# Calculated elastic constant C13, elastic constant C33, lattice parameter c and elastic constant C12 for crystals with the wurtzite structure

Here we look at 16 crystals with the wurtzite structure. Their elastic constant C13, elastic constant C33, lattice parameter c and elastic constant C12 were calculated with CHGNet 0.3.0 in the chgnet package and are given in the table.

<table>
<tr><th>crystal</th><th>C13 (GPa)</th><th>C33 (GPa)</th><th>c (Å)</th><th>C12 (GPa)</th></tr>
<tr><td>GaSb</td><td>19.6</td><td>66.4</td><td>7.3482</td><td>15.8</td></tr>
<tr><td>AlSb</td><td>38.2</td><td>75.0</td><td>7.2809</td><td>37.5</td></tr>
<tr><td>InAs</td><td>27.1</td><td>45.7</td><td>7.2462</td><td>29.8</td></tr>
<tr><td>InP</td><td>30.3</td><td>57.0</td><td>6.8991</td><td>35.8</td></tr>
<tr><td>AlAs</td><td>53.5</td><td>100.0</td><td>6.7161</td><td>49.3</td></tr>
<tr><td>ZnSe</td><td>28.7</td><td>76.8</td><td>6.7095</td><td>40.1</td></tr>
<tr><td>WN</td><td>214.8</td><td>461.4</td><td>6.5497</td><td>231.1</td></tr>
<tr><td>MgS</td><td>30.6</td><td>72.9</td><td>6.5267</td><td>37.0</td></tr>
<tr><td>AlP</td><td>70.0</td><td>99.2</td><td>6.3722</td><td>83.6</td></tr>
<tr><td>GaP</td><td>72.6</td><td>124.4</td><td>6.3664</td><td>72.1</td></tr>
<tr><td>ZnS</td><td>49.7</td><td>109.4</td><td>6.3244</td><td>48.6</td></tr>
<tr><td>CuCl</td><td>43.0</td><td>81.7</td><td>6.2793</td><td>52.8</td></tr>
<tr><td>InN</td><td>67.0</td><td>142.7</td><td>5.7980</td><td>74.8</td></tr>
<tr><td>ZnO</td><td>91.2</td><td>178.5</td><td>5.2832</td><td>107.3</td></tr>
<tr><td>BP</td><td>133.1</td><td>198.6</td><td>5.2279</td><td>120.8</td></tr>
<tr><td>AlN</td><td>162.0</td><td>309.9</td><td>5.0094</td><td>181.6</td></tr>
</table>

Of the crystals in the table, GaSb has the largest lattice parameter c, at 7.3482 Å, and AlN has the smallest lattice parameter c, at 5.0094 Å. Crystals with a higher elastic constant C12 mostly have a smaller lattice parameter c.

The tendency does not hold everywhere. Compare WN and CuCl: the elastic constant C12 is 231.1 GPa for WN and 52.8 GPa for CuCl, while the lattice parameter c is 6.5497 Å for WN and 6.2793 Å for CuCl, so the lattice parameter c of WN is larger. The mean lattice parameter c is 5.7857 Å for the 3 crystals that contain nitrogen and 6.5062 Å for those that do not. Replacing one element by heavier members of its group, BP 5.2279 Å, AlP 6.3722 Å, GaP 6.3664 Å, InP 6.8991 Å, does not shift the lattice parameter c the same way at every step.